# Selected crystals of space group P-3m1: calculated elastic constant C13 and maximum zone-centre phonon frequency without LO shift

The table lists the elastic constant C13 and maximum zone-centre phonon frequency without LO shift of 14 crystals of space group P-3m1, calculated with PBEsol in VASP 6.6.1.

```
crystal    C13 (GPa)  max. phonon at Γ, no LO shift (cm⁻¹)
HfNb2C3       184.20                                 638.0
HfV2C3        166.65                                 684.6
Nb4Al2CN      166.46                                 661.3
Th2ZrO6       158.99                                 593.5
LuGa2InO6     143.24                                 681.1
Cu2Pt3        141.01                                 256.1
ScInN2        100.16                                 621.6
Ti2NCl         76.92                                 585.2
Al2Ni          60.88                                 361.0
AlIn2SbP2      53.75                                 275.0
Sn3SeS2        46.07                                 223.6
CaHg2Sb2       27.23                                 143.0
Li2CuBr3       24.35                                 354.0
Y3Mg2Zn        20.53                                 241.5
```

No crystal in the table exceeds HfNb2C3 in elastic constant C13 (184.20 GPa), and none falls below Y3Mg2Zn (20.53 GPa). The table shows a broad positive relation between maximum zone-centre phonon frequency without LO shift and elastic constant C13: a higher maximum zone-centre phonon frequency without LO shift usually accompanies a higher elastic constant C13.

An exception is Al2Ni: its maximum zone-centre phonon frequency without LO shift is higher than that of Cu2Pt3 (361.0 cm⁻¹ against 256.1 cm⁻¹), yet its elastic constant C13 is lower (60.88 GPa against 141.01 GPa). Crystals that contain carbon (3 in the table) average 172.44 GPa in elastic constant C13, against 77.56 GPa for the others. Th2ZrO6 and Ti2NCl have almost the same maximum zone-centre phonon frequency without LO shift (593.5 cm⁻¹ and 585.2 cm⁻¹) but clearly different elastic constant C13 (158.99 GPa and 76.92 GPa).

These results do not establish that every crystal listed can be made. Some of the crystals exist only on paper.